Crystals of space group Pm: band gap and formation energy

Collected here are 9 crystals of space group Pm together with their band gap and formation energy, as calculated in VASP with TPSS.

```
crystal      band gap (eV)  formation energy (eV/atom)
NiPd3Si2Ge2          0.000                       -0.44
Zr2TiPb3O9           2.467                       -2.49
Sb2As2Te5Se          0.344                       -0.06
Al2In2BiAs3          0.000                       -0.19
AlGaIn2N4            0.497                       -0.35
TiSn2Pb3O9           1.896                       -1.81
Al4As3P              1.789                       -0.52
Hf2TiPb3O9           2.420                       -2.55
In4As3P              0.000                       -0.20
```

If we separate the 3 crystals that contain lead from the rest, their mean band gap is 2.261 eV, compared with 0.438 eV for the rest. Crystals with a higher formation energy tend to have a smaller band gap. Not every pair fits, however. Compared with NiPd3Si2Ge2, Sb2As2Te5Se has the higher formation energy, -0.06 eV/atom against -0.44 eV/atom, and still its band gap of 0.344 eV is larger than the 0.000 eV of NiPd3Si2Ge2.